The table lists the volume per atom and density of 14 crystals of the NiAs type, which we calculate with LDA in VASP 6.6.1. The formula alone gives the mean atomic mass, so this column is not a calculated result.

<table>
<tr><th>crystal</th><th>volume per atom (Å³)</th><th>density (g/cm³)</th><th>mean atomic mass (u)</th></tr>
<tr><td>MgO</td><td>9.01</td><td>3.7</td><td>20.15</td></tr>
<tr><td>BeS</td><td>11.80</td><td>2.9</td><td>20.54</td></tr>
<tr><td>LiCl</td><td>15.24</td><td>2.3</td><td>21.20</td></tr>
<tr><td>CaO</td><td>13.23</td><td>3.5</td><td>28.04</td></tr>
<tr><td>KF</td><td>17.23</td><td>2.8</td><td>29.05</td></tr>
<tr><td>NaCl</td><td>20.48</td><td>2.4</td><td>29.22</td></tr>
<tr><td>SrO</td><td>16.05</td><td>5.4</td><td>51.81</td></tr>
<tr><td>KBr</td><td>32.56</td><td>3.0</td><td>59.50</td></tr>
<tr><td>CdS</td><td>19.51</td><td>6.1</td><td>72.23</td></tr>
<tr><td>BaO</td><td>19.75</td><td>6.4</td><td>76.66</td></tr>
<tr><td>BaS</td><td>31.47</td><td>4.5</td><td>84.70</td></tr>
<tr><td>HfC</td><td>11.95</td><td>13.2</td><td>95.25</td></tr>
<tr><td>PbO</td><td>16.94</td><td>10.9</td><td>111.60</td></tr>
<tr><td>RhTe</td><td>19.11</td><td>10.0</td><td>115.25</td></tr>
</table>

Crystals with a higher mean atomic mass mostly have a higher density as well. NaCl and MgO go against this tendency. The mean atomic mass of NaCl is higher (29.22 u against 20.15 u), yet its density is lower (2.4 g/cm³ against 3.7 g/cm³).

Although the atoms of NaCl are heavier, it is the less dense of the two because they take up more room, with a volume per atom of 20.48 Å³ against 9.01 Å³ for MgO. Down one group, the density follows no single direction: MgO 3.7 g/cm³, CaO 3.5 g/cm³, SrO 5.4 g/cm³, BaO 6.4 g/cm³.